**Table of density and formation energy for crystals of space group P6_3/mmc**

I ran PBEsol calculations in Quantum ESPRESSO for 14 crystals of space group P6_3/mmc, and the table gives the density and formation energy that came out of them.

| crystal | density (g/cm³) | formation energy (eV/atom) |
|---|---|---|
| CuAu2 | 16.6 | 0.00 |
| InNi2 | 9.6 | -0.04 |
| LiAuTe | 8.1 | -0.40 |
| MgReN2 | 10.2 | -0.45 |
| NaAuTe | 7.4 | -0.46 |
| CrWN2 | 12.1 | -0.59 |
| KAuTe | 6.6 | -0.60 |
| RbAuTe | 6.9 | -0.60 |
| Zr2P2S | 4.5 | -0.88 |
| InCuO2 | 6.4 | -1.18 |
| CsNiCl3 | 3.9 | -1.26 |
| CsZrBr3 | 4.9 | -1.58 |
| AlInO2 | 6.2 | -2.22 |
| SrO | 4.3 | -2.76 |

On the whole, the formation energy is higher where the density is higher, though not in every case. The tendency does not hold for CrWN2 and LiAuTe. The density of CrWN2 is 12.1 g/cm³ and that of LiAuTe is 8.1 g/cm³, but the formation energy of CrWN2, -0.59 eV/atom, is lower than the -0.40 eV/atom of LiAuTe. The mean formation energy is -2.05 eV/atom for the 3 crystals that contain oxygen and -0.62 eV/atom for all other crystals here.